Here are 10 point defects in crystals that contain bismuth. The columns show defect formation energy, outward shift of the neighbours and maximum shift of a host atom. These are calculated values. The method is PET-OMat-S+D3(BJ), and the program is UPET.

| crystal | crystal structure | defect | defect formation energy (eV) | mean outward shift of neighbours (Å) | max. shift of a host atom (Å) |
|---|---|---|---|---|---|
| Bi4Te3Se3 | R3m | Te-on-Bi antisite (site 3 of 4), cell of 30 atoms | 1.11 | -0.051 | 0.078 |
| BiSb3Te6 | – | Te vacancy (site 4 of 6), sheet, cell of 19 atoms | 1.98 | -0.214 | 0.474 |
| BiSb3Te5S | Cm | Te vacancy (site 1 of 5), cell of 29 atoms | 1.45 | -0.158 | 0.252 |
| Bi2Te3 | – | Bi vacancy, sheet, cell of 34 atoms | 2.41 | -0.192 | 0.324 |
| BiSb3Te4Se2 | Cm | Bi-on-Sb antisite (site 2 of 3), cell of 30 atoms | -0.25 | 0.045 | 0.072 |
| Bi5SbTe8Se | Cm | Se-on-Te antisite (site 6 of 8), cell of 30 atoms | -0.19 | -0.039 | 0.055 |
| InBi2SbTe6 | – | Te vacancy (next to 2 Bi and 1 In), sheet, cell of 19 atoms | 1.17 | 0.043 | 0.352 |
| Bi2Sb2Te5S | C2/m | Te vacancy (next to 4 Bi and 2 Sb), cell of 29 atoms | 1.66 | -0.247 | 0.367 |
| Bi4Se3 | R-3m | Se-on-Bi antisite (next to 3 Bi and 3 Se), cell of 28 atoms | -0.90 | 0.013 | 0.050 |
| Bi2Sb2Te3Se3 | R3m | Bi-on-Sb antisite (site 1 of 2), cell of 30 atoms | -0.26 | 0.051 | 0.075 |

The Bi-on-Sb antisite in Bi2Sb2Te3Se3 has the largest outward shift of the neighbours in the table, at 0.051 Å. The Te vacancy in Bi2Sb2Te5S has the smallest, at -0.247 Å. Compare the outward shift of the neighbours with the defect formation energy. Crystals with a larger outward shift of the neighbours mostly have a lower defect formation energy. This is a tendency, not a rule. An exception is the Bi vacancy in Bi2Te3 compared with the Te vacancy in Bi2Sb2Te5S. Its outward shift of the neighbours is larger: -0.192 Å versus -0.247 Å. Its defect formation energy is higher: 2.41 eV versus 1.66 eV. Averages help here. The 5 crystals that contain selenium reach a mean outward shift of the neighbours of 0.004 Å. The rest give a mean of -0.154 Å.

All defects here carry no charge. Atoms are exchanged with the pure elements.